Below are 8 crystals of space group P2. The columns give their mean nearest-neighbour distance and lattice parameter c. These values come from rev-vdW-DF2 calculations in VASP. The mean atomic mass does not come from the calculations. The formula fixes it.

```
crystal     mean nearest-neighbour distance (Å)  mean atomic mass (u)  c (Å)
ZrTi2SnS8                                2.4596                    47  6.116
WSiGeO6                                  1.6942                    42  5.811
ZrTa2SnS8                                2.4724                    69  6.250
ZrHfCl8                                  2.3878                    55  6.276
ZrPt2SnS8                                2.4273                    71  6.162
ZrHf2TiSe8                               2.6185                    94  6.395
Hg4TeSO8                                 1.8335                    78  8.623
ZrMo2SnS8                                2.4413                    55  5.868
```

The mean atomic mass mostly grows with the lattice parameter c. A few crystals may break this pattern. Compare ZrHfCl8 with ZrPt2SnS8. The lattice parameter c is larger for ZrHfCl8, at 6.276 Å against 6.162 Å. The mean atomic mass of ZrHfCl8, 55 u, is nevertheless lower than that of ZrPt2SnS8, 71 u. ZrTi2SnS8 and ZrPt2SnS8 have nearly the same lattice parameter c, 6.116 Å and 6.162 Å. Their mean atomic mass differs clearly, 47 u against 71 u.